The table below lists the Debye temperature and volume per atom of 7 crystals of space group Imm2, as calculated with PET-MAD-S 1.6 in UPET. Unlike the other columns, the mean atomic mass is obtained from the formula alone and was not calculated.

| crystal | elastic Debye temperature (K) | volume per atom (Å³) | mean atomic mass (u) |
|---|---|---|---|
| GaIn2N3 | 439.9 | 14.1 | 56.90 |
| GaIn2P3 | 326.4 | 23.8 | 65.38 |
| Si3GeSn2 | 326.7 | 25.2 | 65.72 |
| GaIn2As3 | 259.6 | 26.5 | 87.35 |
| GaIn2Sb3 | 211.7 | 32.9 | 110.77 |
| SrCaBi | 206.6 | 36.2 | 112.23 |
| GaIn2Bi3 | 164.5 | 36.2 | 154.38 |

- The highest Debye temperature in the table is found for GaIn2N3, at 439.9 K, and the lowest Debye temperature for GaIn2Bi3, at 164.5 K.
- If the crystals are compared pairwise, the one with the higher Debye temperature mostly has the lower mean atomic mass.
- If Si3GeSn2 is compared with GaIn2P3, the tendency is seen to be reversed. The Debye temperature of Si3GeSn2 (326.7 K) is higher than that of GaIn2P3 (326.4 K), whereas its mean atomic mass (65.72 u) is higher than that of GaIn2P3 (65.38 u).